## Crystals with the spinel structure that contain oxygen: density, band gap, net spin moment per atom and lattice parameter a

This table gives density, band gap, net spin moment per atom and lattice parameter a for 7 crystals with the spinel structure that contain oxygen. They were computed in the unnamed code at the r2SCAN level.

```
crystal	density (g/cm³)	band gap (eV)	net moment per atom (μB)	a (Å)
In2NiO4	6.622	0.0	0.286	8.908
Cu2SnO4	6.506	0.0	0.286	8.584
MnIn2O4	6.286	1.0	0.000	9.031
Ga2CuO4	6.155	0.0	0.143	8.321
AlNi2O4	5.225	0.0	0.429	8.091
AlCo2O4	5.081	0.0	1.000	8.174
LiCo2O4	5.038	0.0	0.143	7.925
```

A higher density is, as a rule, accompanied by a larger lattice parameter a. Compare In2NiO4 and MnIn2O4: the density is 6.622 g/cm³ for In2NiO4 and 6.286 g/cm³ for MnIn2O4, while the lattice parameter a is 8.908 Å and 9.031 Å. So the crystal with the higher density here has the smaller lattice parameter a.